Here we turn to 9 crystals that contain lithium. Their volume per atom and formation energy, as listed in the table, come from calculations with PBEsol performed in the unnamed code. Strictly speaking, the mean atomic mass is not an outcome of the calculations but a consequence of the composition given by the formula.

```
crystal,mean atomic mass (u),volume per atom (Å³),formation energy (eV/atom)
Li2VO2F (C2/m),19.30,8.2,-2.5110
LiNiSO (P3m1),28.42,11.1,-0.9209
CsLiTaNbO6 (R3m),50.97,13.4,-2.4994
Na3LiH8N4 (C2),8.75,10.6,-0.4270
Li4MgZnSiGeO8 (Pm),21.63,10.4,-2.2799
NaLiSe2 (P-6m2),46.97,21.9,-0.8154
Li5In3O4 (C2/m),36.93,14.6,-1.1409
LiGaSeS (I2_12_12_1),46.92,21.3,-0.9650
CaLiMg3B3N6 (R-3m),16.89,10.5,-0.9281
```

Within this set, NaLiSe2 shows the largest volume per atom and Li2VO2F the smallest. The table shows a general tendency for the mean atomic mass to rise with the volume per atom, even if individual crystals depart from it.

Counter to this trend, the volume per atom of Na3LiH8N4 (10.6 Å³) is larger than that of Li2VO2F (8.2 Å³), and yet the mean atomic mass of Na3LiH8N4 (8.75 u) is lower than that of Li2VO2F (19.30 u). A further exception is provided by LiGaSeS and CsLiTaNbO6. Although LiGaSeS has the larger volume per atom (21.3 Å³ against 13.4 Å³), its mean atomic mass is lower than that of CsLiTaNbO6 (46.92 u against 50.97 u). The 5 crystals that contain oxygen have a mean volume per atom of 11.5 Å³, compared with 16.1 Å³ for the rest.